Calculated mean nearest-neighbour distance and density of crystals that contain selenium

For 12 crystals that contain selenium, the table gives the mean nearest-neighbour distance and density as calculated with rVV10 in the unnamed code. The mean atomic mass needs no calculation, since the formula fixes it.

```
crystal      structure  mean atomic mass (u)  mean nearest-neighbour distance (Å)  density (g/cm³)
TiSnSe4           P3m1                    80                                 2.68             5.31
ZrTiSe2S2       P2_1/m                    60                                 2.53             4.37
W2TeSe3           C2/m                   122                                 2.61             8.89
TiTaTe2Se2       P-6m2                   107                                 2.73             6.95
Ga2SeS              Cm                    63                                 2.41             4.33
HfSe3           P2_1/m                   104                                 2.59             7.06
Sc2Ge2Se2S3       P3m1                    54                                 2.68             4.01
BiSb3Te2Se4         Cm                   115                                 2.96             6.22
TiSn2TeSeS4         Cm                    69                                 2.57             4.54
HgSnTeSe            Pm                   131                                 2.95             7.43
Sc2Ge2SeS4        P3m1                    49                                 2.66             3.73
NiSe2         P6_3/mmc                    72                                 2.45             6.04
```

The table places W2TeSe3 at one end of the density range, with 8.89 g/cm³, and Sc2Ge2SeS4 at the other, with 3.73 g/cm³. In most cases, a higher mean atomic mass goes together with a higher density.

The tendency does not hold for BiSb3Te2Se4 and HfSe3. With 115 u against 104 u, BiSb3Te2Se4 has the higher mean atomic mass, yet its density (6.22 g/cm³) is lower than that of HfSe3 (7.06 g/cm³). With a volume per atom of 30.56 Å³ against 24.42 Å³, BiSb3Te2Se4 spreads its mass over more space than HfSe3 does. That is why it is less dense even with the heavier atoms. For the 5 crystals that contain sulfur, the mean density is 4.20 g/cm³. For all others it is 6.84 g/cm³.